Calculated ionisation energy, electron affinity and band gap of films that contain silicon

The table below lists the ionisation energy, electron affinity and band gap of 8 films that contain silicon, all of which I calculated with PBEsol+D3 in SIESTA 5.4.2. All structures were taken from an earlier relaxation with PBEsol.

| crystal | crystal structure | film | ionisation energy (eV) | electron affinity (eV) | band gap (eV) |
|---|---|---|---|---|---|
| SiGeO4(001) | P2_1/c | 4.7 Å | 8.100 | 3.88 | 4.22 |
| SiO2(0001) | P3_221 | 10.9 Å | 8.444 | 4.62 | 3.82 |
| SiC(110) | zinc blende | 6.2 Å, H-capped | 5.181 | 2.80 | 2.38 |
| MgSiN2(100) | Pna2_1 | 7.9 Å | 4.687 | 2.43 | 2.25 |
| Si3N4(0001) | P6_3/m | 4.4 Å | 5.833 | 4.66 | 1.17 |
| Si2GeN4(010) | P2_1/m | 4.4 Å | 5.881 | 5.22 | 0.66 |
| Be3Si3SbP5(11-20) | – | 11 Å, Sb at the surface | 4.851 | 4.64 | 0.21 |
| Be3Si3AsP5(11-20) | – | 11 Å, As at the surface | 5.123 | 4.96 | 0.16 |

At the top of the range for band gap is SiGeO4(001) with 4.22 eV, and at the bottom is Be3Si3AsP5(11-20) with 0.16 eV. The electron affinity and the band gap mostly move in opposite directions: when the electron affinity is larger, the band gap is usually smaller. An example that breaks the pattern is SiGeO4(001) compared with MgSiN2(100). Its electron affinity (3.88 eV) is larger than that of MgSiN2(100) (2.43 eV), and still its band gap (4.22 eV) is larger than the 2.25 eV of MgSiN2(100). Although the electron affinity of SiO2(0001) (4.62 eV) hardly differs from that of Si3N4(0001) (4.66 eV), the band gap is 3.82 eV in one case and 1.17 eV in the other.